Table of mean nearest-neighbour distance and formation energy for crystals of three elements

The table below lists the mean nearest-neighbour distance and formation energy of 8 crystals of three elements, calculated with r2SCAN in the unnamed code.

```
crystal	structure	mean nearest-neighbour distance (Å)	formation energy (eV/atom)
Ge2SeS	R-3m	2.75	-0.142
Nb3Al5Co4	Pm	2.60	-0.187
PdPtSe4	P2_1/c	2.54	-0.239
MgZn2S3	Pmm2	2.36	-1.208
Co3Ru2Si10	R-3m	2.33	-0.355
Zr2CN	Pmmn	2.30	-1.565
Ti4CO	I4_1md	2.08	-1.413
Li3PO4	Pmn2_1	1.69	-2.589
```

A larger mean nearest-neighbour distance mostly goes with a higher formation energy in this table. An exception: MgZn2S3 has a larger mean nearest-neighbour distance than Co3Ru2Si10 (2.36 Å and 2.33 Å), but the formation energy of MgZn2S3, -1.208 eV/atom, is lower than that of Co3Ru2Si10, -0.355 eV/atom.